Results for crystals of space group I-4m2: bulk modulus and minimum optical phonon frequency

We calculate the bulk modulus and minimum optical phonon frequency of 12 crystals of space group I-4m2 with LDA, using CP2K, and collect the values in the table below.

| crystal | bulk modulus (GPa) | min. optical phonon at Γ (cm⁻¹) |
|---|---|---|
| Al2InP2N | 101.04 | 81.91 |
| ScBSe3 | 90.34 | 38.31 |
| Al2InAsP2 | 77.88 | 79.33 |
| Si2Ge3Sn | 74.42 | 66.64 |
| Al2InAs2P | 73.62 | 64.66 |
| GaIn2As2P | 66.87 | 58.13 |
| In2BSb3 | 57.82 | 33.98 |
| AlIn2Sb2P | 56.41 | 50.06 |
| GaIn2Sb2P | 56.12 | 44.01 |
| In2CuBiSe2 | 54.90 | 20.83 |
| Ga2InSb3 | 52.13 | 43.45 |
| GaIn2Bi2P | 49.89 | 27.09 |

The bulk modulus ranges from 49.89 GPa for GaIn2Bi2P to 101.04 GPa for Al2InP2N. In most cases, a crystal with a higher minimum optical phonon frequency also has a higher bulk modulus. Compared with ScBSe3, GaIn2As2P has a higher minimum optical phonon frequency, 58.13 cm⁻¹ against 38.31 cm⁻¹, but a bulk modulus that is lower, 66.87 GPa against 90.34 GPa. Of the crystals in the table, 4 contain antimony. Their mean bulk modulus is 55.62 GPa, that of the others 73.62 GPa. The series GaIn2As2P 66.87 GPa, GaIn2Sb2P 56.12 GPa, GaIn2Bi2P 49.89 GPa replaces one element by the next one down its group, and the bulk modulus decreases at every step.